## Calculated values of volume per atom and minimum optical phonon frequency across crystals that contain indium

This table summarises the volume per atom and minimum optical phonon frequency of 7 crystals that contain indium. Each value comes from a SevenNet-l3i5 calculation run in SevenNet 0.13.0.

```
crystal,structure,volume per atom (Å³),min. optical phonon at Γ (cm⁻¹)
ScInCd3O6,R3m,15.2,-50.46
In2Ni3Bi2,C2/m,19.7,63.86
Al3InP4,P-43m,22.1,100.80
MgGaIn2,I-4m2,23.5,44.93
In8CdPt,C222,26.0,23.35
LiInTe2,R-3m,27.8,31.33
AlInTe2,R-3m,29.3,51.65
```

Sorting by volume per atom does not bring the minimum optical phonon frequency into any recognisable order. At 29.3 Å³, the volume per atom of AlInTe2 is the largest in the set. At the other end, ScInCd3O6 has a volume per atom of 15.2 Å³. A negative value in the table denotes an imaginary frequency, which indicates that the structure is not stable in this form.